# Lattice parameter c and density for a set of crystals of space group I-4m2 that contain arsenic

The table below lists the lattice parameter c and density of 11 crystals of space group I-4m2 that contain arsenic, as calculated with WC in GPAW. It should be kept in mind that the mean atomic mass is determined by the formula, not by the calculations.

```
crystal      c (Å)  density (g/cm³)  mean atomic mass (u)
In2AgAsSe2  18.265              5.7                  95.1
In3Sb2As    19.024              5.7                 110.5
Ga3As2N     15.728              5.5                  62.2
Ga3SbAs2    17.443              5.4                  80.1
AlIn2Sb2As  18.734              5.2                  95.8
In2BAsP2    17.384              5.0                  62.9
Ga3As2P     16.824              4.9                  65.0
AlGa2As3    17.033              4.7                  65.2
Ga2BAsP2    16.168              4.4                  47.9
Al3Sb2As    17.963              4.1                  66.6
Al2BAsP2    16.283              3.1                  33.6
```

Of the crystals listed, In3Sb2As has the largest lattice parameter c, at 19.024 Å, and Ga3As2N the smallest lattice parameter c, at 15.728 Å. Crystals with a larger lattice parameter c tend, on the whole, to have a higher mean atomic mass as well.

Al2BAsP2 departs from this trend. Its lattice parameter c is larger than that of Ga3As2N (16.283 Å against 15.728 Å), yet its mean atomic mass is lower (33.6 u against 62.2 u). No regular progression of the lattice parameter c is seen when a single element is replaced by heavier members of its group: Al2BAsP2 16.283 Å, Ga2BAsP2 16.168 Å, In2BAsP2 17.384 Å. Separating out the 4 crystals that contain indium gives a mean lattice parameter c of 18.352 Å for this group and 16.777 Å for the others.